We ran SevenNet-l3i5 calculations in SevenNet on 14 point defects in crystals that contain silicon, and the table shows the resulting defect formation energy, maximum shift of a host atom and outward shift of the neighbours.

```
crystal     crystal structure                                             defect  defect formation energy (eV)  max. shift of a host atom (Å)  mean outward shift of neighbours (Å)
Zn2SiO4                 I-42d                       Si vacancy, cell of 27 atoms                         14.21                          0.169                                  0.14
HfSiO4                   Cmmm                       Hf vacancy, cell of 23 atoms                         12.69                          0.382                                  0.17
SiSnC2                   P3m1         Sn vacancy (site 2 of 2), cell of 31 atoms                          5.48                          0.078                                  0.03
Si3N4                    P31c          N vacancy (site 3 of 4), cell of 27 atoms                          5.23                          0.144                                 -0.09
Mg2SiGeN4                  Pc          N vacancy (site 4 of 4), cell of 31 atoms                          3.95                          0.280                                 -0.10
SnSiO4                   Cmmm          O vacancy (4-fold site), cell of 23 atoms                          3.20                          0.812                                 -0.22
TiTaSi4                  F222                Si-on-Ta antisite, cell of 48 atoms                          3.09                          0.080                                  0.03
ScAuSi                  P-6m2  Au-on-Sc antisite (site 2 of 2), cell of 24 atoms                          2.17                          0.036                                 -0.01
SiGe                     Imm2         Si vacancy (site 3 of 5), cell of 29 atoms                          1.82                          0.253                                 -0.24
MgSiAs2                 I-42d                Si-on-As antisite, cell of 32 atoms                          1.49                          0.071                                 -0.04
Ti2SiGe                  P2/m                       Ti vacancy, cell of 23 atoms                          0.91                          0.229                                 -0.07
Li4Mg2SiSn               Cmm2  Mg-on-Li antisite (site 1 of 5), cell of 32 atoms                          0.76                          0.244                                  0.09
HfTi2TaSi8                 Pm  Ti-on-Si antisite (site 6 of 8), cell of 24 atoms                          0.58                          0.300                                  0.02
WMoSi4                   Cmmm                 W-on-Mo antisite, cell of 36 atoms                          0.50                          0.011                                  0.01
```

We could not find any clear connection between the outward shift of the neighbours and the defect formation energy in these crystals. Looking at the defect formation energy, the values span from 0.50 eV for the W-on-Mo antisite in WMoSi4 to 14.21 eV for the Si vacancy in Zn2SiO4. Averaged over the 3 crystals that contain oxygen, the defect formation energy is 10.03 eV, compared with 2.36 eV for the rest. These energies describe neutral defects, where atoms are exchanged with the pure elements.